For 9 crystals of space group P6_3mc that contain oxygen, the table gives band gaps. Everything in it was computed with HSE03 in VASP. The atomic positions and cells were relaxed with PBE first, and the calculations here were run on those structures. The mean atomic mass is taken from the formula, not from any of the calculations.

| crystal | mean atomic mass (u) | band gap (eV) |
|---|---|---|
| AlPO4 | 20.3 | 6.758 |
| AlNO4 | 17.5 | 6.087 |
| HfSiO4 | 45.1 | 6.055 |
| SiGeO4 | 27.5 | 5.744 |
| TiSiO4 | 23.3 | 5.372 |
| VAlO4 | 23.7 | 4.485 |
| SnSiO4 | 35.1 | 4.337 |
| AlSbO4 | 35.5 | 4.093 |
| AlBiO4 | 50.0 | 1.994 |

At the top end for band gap is AlPO4 with 6.758 eV. At the bottom is AlBiO4 with 1.994 eV. Going up in mean atomic mass, the band gap mostly goes down: a higher mean atomic mass tends to come with a smaller band gap. It doesn't hold for HfSiO4 and VAlO4. With 45.1 u against 23.7 u, HfSiO4 has the higher mean atomic mass of the two, yet its band gap (6.055 eV) is larger than that of VAlO4 (4.485 eV).